## Films with (110) faces that contain gold and their calculated mean nearest-neighbour distance, work function and surface energy

Listed in this table are 11 films with (110) faces that contain gold, together with their mean nearest-neighbour distance, work function and surface energy. All values were calculated with PBEsol using Quantum ESPRESSO.

```
crystal,crystal structure,film,mean nearest-neighbour distance (Å),work function (eV),surface energy (J/m²)
Au(110),bcc,4.6 Å,2.80,5.47,1.08
AuSn4(110),Ccce,8.5 Å,2.79,4.15,0.52
Ti2CuAu(110),P4mm,4.5 Å,2.54,4.37,1.84
In4Au(110),Ccce,11.1 Å,2.79,4.11,0.61
Mn2CoAu(110),P4/mmm,4.2 Å,2.46,4.65,1.85
VZn2Au(110),P4/mmm,5.8 Å,2.59,4.64,1.52
Cu2AuSn(110),Cmcm,10.0 Å,2.59,4.49,0.79
Ni2AuSn(110),Heusler,4.3 Å,2.58,4.76,1.28
In2Au(110),antifluorite,11.6 Å,2.81,4.36,0.73
LaAu(110),CsCl type,21.0 Å,3.09,2.88,0.77
Ti2AuPt(110),P4/mmm,4.0 Å,2.63,4.17,1.99
```

A tendency is apparent: the mean nearest-neighbour distance is mostly smaller in those crystals where the surface energy is higher. The tendency does not hold for LaAu(110) and AuSn4(110). With a surface energy of 0.77 J/m², LaAu(110) lies above AuSn4(110) at 0.52 J/m², yet the mean nearest-neighbour distance of LaAu(110) is larger, with 3.09 Å against 2.79 Å. The surface energy ranges from 0.52 J/m² for AuSn4(110) to 1.99 J/m² for Ti2AuPt(110).